Listed below are 8 crystals that contain titanium together with their mean nearest-neighbour distance and minimum direct gap, as calculated with PBE in GPAW 26.7.0.

| crystal | structure | mean nearest-neighbour distance (Å) | minimum direct gap (eV) |
|---|---|---|---|
| ZrTiGe4O12 | C2 | 1.792 | 3.3 |
| TiO2 | C2/m | 1.866 | 2.9 |
| Ti2SnPb3O9 | P-3m1 | 2.111 | 2.6 |
| Hf3TiO8 | Cmmm | 2.154 | 1.7 |
| Ba2SrTi3O9 | Cmmm | 2.158 | 2.0 |
| SrZrTiSnO6 | F-43m | 2.160 | 2.5 |
| TiSn3S8 | R-3m | 2.525 | 0.6 |
| Ti3Pt3SiGe2 | P3m1 | 2.562 | 1.3 |

The mean nearest-neighbour distance and the minimum direct gap broadly run against each other: where the mean nearest-neighbour distance is larger, the minimum direct gap is usually smaller. A counterexample is provided by SrZrTiSnO6 and Hf3TiO8. With a mean nearest-neighbour distance of 2.160 Å, SrZrTiSnO6 lies above Hf3TiO8 at 2.154 Å, but its minimum direct gap, at 2.5 eV, is larger than the 1.7 eV found for Hf3TiO8.